This table gives the band gaps of 8 crystals of space group R-3m that contain fluorine as calculated with G0W0@PBEsol in VASP. The geometries come from a prior relaxation with PBEsol, a method other than the one used for the properties. The column of mean atomic mass comes from the formula, not from the calculations.

| crystal | mean atomic mass (u) | band gap (eV) |
|---|---|---|
| LiHF2 | 11.5 | 12.7 |
| NaHF2 | 15.5 | 11.6 |
| SrCaF4 | 33.9 | 10.3 |
| SrMgF4 | 31.3 | 9.4 |
| YOF | 41.3 | 7.2 |
| SrCdF4 | 46.0 | 7.0 |
| LaOF | 58.0 | 6.9 |
| LiAgF2 | 38.2 | 3.4 |

In the band gap column, the top value is found for LiHF2 and the bottom value for LiAgF2, 12.7 eV and 3.4 eV respectively. In most pairs of crystals, the one with the larger band gap has the lower mean atomic mass. The band gap of SrCdF4 is larger than that of LiAgF2, 7.0 eV compared with 3.4 eV, and still its mean atomic mass is higher: 46.0 u for SrCdF4, 38.2 u for LiAgF2.